The band gaps of crystals that contain oxygen

For 10 crystals that contain oxygen, the band gaps were calculated with TPSS, using VASP. The results are collected in the table that follows. The atomic positions and cell shapes come from a prior relaxation at the LDA level. Mean atomic masses follow from the chemical formulas and are therefore not computed quantities.

| crystal | band gap (eV) | mean atomic mass (u) |
|---|---|---|
| BaSrHf2O6 (Fm-3m) | 3.84 | 67.8 |
| Ba2ScTaO6 (Fm-3m) | 3.29 | 59.7 |
| MgZnO2 (R-3m) | 2.91 | 30.4 |
| TiSnPb2O6 (Pmm2) | 2.54 | 67.7 |
| Cs4WTeO6 (P3) | 2.45 | 78.3 |
| Ba2SrTi3O9 (P-3m1) | 1.93 | 43.3 |
| Sr2LuNbO6 (Amm2) | 1.85 | 53.9 |
| Sr2ScNbO6 (Amm2) | 1.52 | 40.9 |
| Ba2TaRuO6 (Fm-3m) | 0.00 | 65.3 |
| HfNb2Pb3O9 (Cmmm) | 0.00 | 75.3 |

Separating out the 3 crystals that contain niobium gives an average band gap of 1.12 eV for this group and 2.42 eV for all others. No consistent connection between band gap and mean atomic mass can be read from these values. Whether all of these crystals can be prepared is not something these calculations can settle, and several of them have so far existed only in theory.